This table lists the mean nearest-neighbour distance, minimum optical phonon frequency and elastic constant C11 of 7 crystals of four elements, calculated with MACE-MPA-0 in MACE. No calculation is needed for the mean atomic mass, since the formula fixes it.

\begin{tabular}{lrrrr}
\hline
crystal & mean atomic mass (u) & mean nearest-neighbour distance (Å) & min. optical phonon at Γ (cm⁻¹) & C11 (GPa) \\
\hline
Ca2LiGaO4 (P4/mmm) & 27.6 & 2.06 & -152 & 245 \\
KYTi2O6 (P4/mmm) & 32.0 & 2.10 & -130 & 306 \\
Sr2TiCrO6 (P4/mmm) & 37.1 & 2.12 & -44 & 269 \\
Li2NbOsN6 (R-3) & 38.1 & 2.04 & -179 & 102 \\
NiSnBi2O6 (R3) & 69.1 & 2.12 & 84 & 199 \\
CeGaNi2As (I4mm) & 80.4 & 2.53 & 48 & 147 \\
FeCoCuPb (F-43m) & 96.4 & 2.67 & 95 & 107 \\
\hline
\end{tabular}

There is a general tendency here: the mean atomic mass is mostly lower where the elastic constant C11 is higher. CeGaNi2As and Li2NbOsN6 go against the trend. With 147 GPa against 102 GPa, CeGaNi2As has the higher elastic constant C11, yet its mean atomic mass of 80.4 u is higher than the 38.1 u of Li2NbOsN6. The highest elastic constant C11 in the table belongs to KYTi2O6, at 306 GPa, and the lowest elastic constant C11 belongs to Li2NbOsN6, at 102 GPa. The 4 crystals that contain oxygen have a mean elastic constant C11 of 255 GPa, the others one of 119 GPa. Heads-up on the phonon frequencies: negative entries mark imaginary frequencies, which show that the structure is unstable in this form.